## Sheets that contain oxygen: mean nearest-neighbour distance, band gap and effective hole mass

We start from a table of 10 sheets that contain oxygen. The columns give the mean nearest-neighbour distance, band gap and effective hole mass, which were obtained from PBE+D3(BJ) calculations run in VASP.

```
crystal           form  mean nearest-neighbour distance (Å)  band gap (eV)  hole mass (mₑ)
Si3As2O9  single layer                                 1.66          5.303             7.9
LaIO          2 layers                                 2.75          3.284             0.6
TeO2      single layer                                 1.94          2.560             0.7
SI2O6     single layer                                 1.72          2.126             0.8
PtO2      single layer                                 2.05          1.694             2.8
ZnSn7O8       2 layers                                 2.17          1.272             1.9
Ti2CO2    single layer                                 1.88          1.108             5.0
WMoO4         2 layers                                 2.04          0.966             0.5
Tl2O      single layer                                 2.56          0.953             0.2
Sb2Te2O       2 layers                                 2.51          0.386             0.4
```

In most rows, the mean nearest-neighbour distance is smaller when the effective hole mass is larger. This is a tendency rather than a strict rule. An exception appears with LaIO and Sb2Te2O. Although LaIO has the larger effective hole mass (0.6 mₑ against 0.4 mₑ), its mean nearest-neighbour distance of 2.75 Å is larger than the 2.51 Å of Sb2Te2O. Likewise, compare PtO2 with TeO2. Although PtO2 has the larger effective hole mass of the two (2.8 mₑ against 0.7 mₑ), its mean nearest-neighbour distance is larger (2.05 Å against 1.94 Å).